Table of volume per atom, density and density of states near the Fermi level for crystals of space group I4mm

For 10 crystals of space group I4mm, LAK calculations in VASP 6.6.1 yield the volume per atom, density and density of states near the Fermi level shown in the table. The mean atomic mass does not come from the calculations. It follows directly from the formula.

```
crystal,volume per atom (Å³),density (g/cm³),DOS within 0.2 eV of the Fermi level (states/eV per atom),mean atomic mass (u)
SrPtSi3,18.6,6.6,0.28,73.39
WSiGe,14.4,10.9,0.08,94.85
TiCu2AgMo,15.3,8.2,0.92,75.76
HfTi3NbN5,10.5,7.7,0.37,48.50
CrAlMo,14.4,6.7,0.76,58.31
SrPtGe3,21.2,7.8,0.33,100.12
Ti3NbMoN5,10.2,6.6,0.50,40.25
ZrTi3NbN5,10.7,6.2,0.38,39.78
SrPtSn3,27.5,7.7,0.31,127.77
CaFe2AsP,15.6,5.5,0.42,51.53
```

- At 27.5 Å³, the volume per atom of SrPtSn3 is the largest in the set. Ti3NbMoN5 has the smallest, 10.2 Å³.
- The volume per atom and the mean atomic mass mostly increase together across the table.
- CaFe2AsP and WSiGe go the other way. CaFe2AsP has the larger volume per atom, 15.6 Å³ against 14.4 Å³, and still its mean atomic mass is lower, 51.53 u against 94.85 u.
- Down the group, the volume per atom grows steadily: SrPtSi3 18.6 Å³, SrPtGe3 21.2 Å³, SrPtSn3 27.5 Å³.